The following table contains calculated values of the volume per atom, formation energy and maximum atomic spin moment for 9 crystals that contain cobalt. The calculations were performed in VASP with PBE. It should be kept in mind that the mean atomic mass follows from the composition and was not calculated. With PBE, volumes generally come out slightly too large, which makes the densities slightly too low.

| crystal | structure | mean atomic mass (u) | volume per atom (Å³) | formation energy (eV/atom) | max. spin moment of an atom (μB) |
|---|---|---|---|---|---|
| Co3Ni3Ru2 | P-4m2 | 69.38 | 11.78 | 0.144 | 1.6 |
| FeCo3 | C2/m | 58.16 | 11.11 | 0.019 | 2.6 |
| TiCoCu2 | Pmmm | 58.47 | 12.51 | −0.022 | 0.6 |
| Y5Co15C4 | P4/mmm | 57.36 | 12.28 | −0.116 | 1.1 |
| Ti2TaNbCo12 | I4/mmm | 67.30 | 11.87 | −0.229 | 1.1 |
| Co16GeP5 | P-1 | 53.20 | 10.75 | −0.336 | 1.2 |
| LaFe2CoSi2 | P6/mmm | 60.95 | 14.68 | −0.395 | 0.7 |
| Sc2Co2Os3B4 | Pbam | 74.70 | 11.04 | −0.510 | 0.0 |
| V2CoP | I-4 | 47.95 | 12.10 | −0.610 | 0.0 |

A tendency is apparent: where the maximum atomic spin moment is larger, the formation energy is usually higher as well. One exception is Co16GeP5, compared with TiCoCu2. Although the maximum atomic spin moment of Co16GeP5 is larger (1.2 μB against 0.6 μB), its formation energy (−0.336 eV/atom) is lower than that of TiCoCu2 (−0.022 eV/atom).